This report covers 13 crystals that contain tin. Their effective electron mass, band gap and effective hole mass were obtained from LDA calculations carried out in SIESTA 5.4.2 and are given in the following table. The geometries were not relaxed in the present calculations. They had been relaxed earlier with rev-vdW-DF2. The mean atomic mass is included for reference. It is obtained from the formula and does not depend on the calculations.

| crystal | structure | electron mass (mₑ) | band gap (eV) | hole mass (mₑ) | mean atomic mass (u) |
|---|---|---|---|---|---|
| ZrSnF6 | P2/c | 1.3 | 3.98 | 1.270 | 40 |
| ZnSnO2 | P4mm | 0.3 | 1.44 | 1.658 | 54 |
| ZnSnO2 | P2_1/m | 0.4 | 1.11 | 1.216 | 54 |
| GeSnO2 | P4mm | 0.3 | 0.70 | 1.072 | 56 |
| ZnSn5O6 | P4mm | 0.4 | 0.68 | 1.395 | 63 |
| CdSnO2 | P4/nmm | 0.5 | 0.92 | 0.797 | 66 |
| SnO | Pmn2_1 | 0.3 | 1.32 | 0.856 | 67 |
| Ge3SnSe2S2 | Pm | 0.3 | 0.71 | 0.544 | 70 |
| ZrSnSe2S2 | P3m1 | 0.5 | 0.49 | 0.595 | 72 |
| GeSnPI | Pmn2_1 | 0.3 | 0.84 | 0.672 | 87 |
| GeSnSe2 | Pmc2_1 | 0.2 | 0.59 | 0.348 | 87 |
| SnPbO2 | Cm | 0.3 | 1.27 | 1.264 | 89 |
| ZnSnTe2 | R3m | 0.3 | 0.31 | 0.237 | 110 |

In general, the larger the effective hole mass, the larger the band gap, with some exceptions. The comparison of ZnSn5O6 with SnO runs against this tendency. Although the effective hole mass of ZnSn5O6 is larger, at 1.395 mₑ compared with 0.856 mₑ, its band gap of 0.68 eV is smaller than the 1.32 eV of SnO. ZrSnF6 and SnPbO2 show that a similar effective hole mass need not imply a similar band gap: their effective hole masses are 1.270 mₑ and 1.264 mₑ, their band gaps 3.98 eV and 1.27 eV. Of the crystals in the table, ZrSnF6 has the largest band gap, at 3.98 eV, and ZnSnTe2 the smallest, at 0.31 eV.